### Maximum atomic spin moment, distance to the site's neighbours, maximum gap near the Fermi level and change in volume per atom in a set of point defects in crystals that contain magnesium

Calculations with r2SCAN, performed in GPAW, provide the maximum atomic spin moment, distance to the site's neighbours, maximum gap near the Fermi level and change in volume per atom of the 10 point defects in crystals that contain magnesium tabulated below.

| crystal | crystal structure | defect | max. spin moment of an atom (μB) | mean distance to neighbours (Å) | max. gap near the Fermi level (eV) | change in volume (%) |
|---|---|---|---|---|---|---|
| MgCd2Te2Se | P3m1 | Bi-doped, cell of 24 atoms | 0.2 | 2.8395 | 0.26 | 0.3 |
| Y4MgZnS8 | F-43m | 12.5% P | 0.3 | 2.3448 | 0.63 | 0.9 |
| MgZnGeO4 | Imma | Cu-doped, cell of 28 atoms | 0.7 | 2.0858 | 0.83 | −0.1 |
| Mg2VBr6 | P-31m | 16.7% Se | 2.2 | 2.5533 | 0.92 | −1.9 |
| Mg2CdSe2S | Cmc2_1 | 25% As | 0.3 | 2.6243 | 1.42 | 0.4 |
| MgScSe2I | I-4m2 | Zr-doped, cell of 25 atoms | 0.5 | 2.6030 | 1.77 | 0.6 |
| Mg4Si2GeSnN8 | P1 | Sb-doped, cell of 32 atoms | 0.1 | 2.0735 | 2.10 | 4.0 |
| MgAlInO4 | Imma | Hg-doped, cell of 28 atoms | 0.2 | 2.2499 | 2.11 | 1.3 |
| MgSiO3 | R3c | F-doped, cell of 40 atoms | 0.4 | 2.0631 | 3.66 | 4.0 |
| KMgF3 | cubic perovskite | 25% Cu | 0.8 | 2.0233 | 4.80 | 1.3 |

Crystals with a larger change in volume per atom tend to have a larger maximum gap near the Fermi level as well, although the relation is not strict. A counterexample is provided by Bi-doped MgCd2Te2Se and Mg2VBr6 with 16.7% Se. The former has the larger change in volume per atom, 0.3 % as opposed to −1.9 %, but the smaller maximum gap near the Fermi level, 0.26 eV as opposed to 0.92 eV. Another case of this kind concerns Y4MgZnS8 with 12.5% P and Mg2CdSe2S with 25% As. The change in volume per atom of Y4MgZnS8 with 12.5% P, at 0.9 %, is larger than the 0.4 % found for Mg2CdSe2S with 25% As. Nevertheless, its maximum gap near the Fermi level is smaller, with 0.63 eV compared with 1.42 eV.